## Results for the volume per atom and density of crystals that contain scandium

Calculations with CHGNet 0.3.0 in the chgnet package gave the volume per atom and density for 12 crystals that contain scandium, which are tabulated below. The mean atomic mass in the table was obtained directly from the formula and not from the calculations.

| crystal | volume per atom (Å³) | mean atomic mass (u) | density (g/cm³) |
|---|---|---|---|
| Sr2ScTaO6 (P4/mmm) | 13.649 | 49.7 | 6.048 |
| SrSc2HfO6 (Imm2) | 12.980 | 45.2 | 5.783 |
| Sc4AlInN6 (C2/m) | 11.181 | 33.8 | 5.021 |
| Sc3InN (Pm-3m) | 17.895 | 52.7 | 4.894 |
| Sc3AlN4 (Cmmm) | 10.747 | 27.2 | 4.208 |
| Sc2O3 (Ia-3) | 12.167 | 27.6 | 3.764 |
| ScAlO3 (Pnma) | 10.713 | 24.0 | 3.718 |
| Sc2O3 (C2/m) | 12.351 | 27.6 | 3.708 |
| ScN (P6_3/mmc) | 13.492 | 29.5 | 3.628 |
| Sc2Si2O7 (C2/m) | 11.820 | 23.5 | 3.296 |
| Sc2Al (P6_3/mmc) | 21.240 | 39.0 | 3.046 |
| ScAl3 (Cu3Au type) | 17.373 | 31.5 | 3.009 |

In general, a larger volume per atom went together with a higher mean atomic mass, although not in every case. One deviation concerned Sc2O3 (C2/m) and Sc4AlInN6. Although Sc2O3 (C2/m) had the larger volume per atom, with 12.351 Å³ against 11.181 Å³, its mean atomic mass (27.6 u) was lower than that of Sc4AlInN6 (33.8 u). ScAl3 and SrSc2HfO6 formed a further exception: the volume per atom of ScAl3 was larger (17.373 Å³ against 12.980 Å³), whereas its mean atomic mass was lower (31.5 u against 45.2 u). For the 6 crystals that contain oxygen, the mean volume per atom came to 12.280 Å³. For the remaining crystals it came to 15.321 Å³.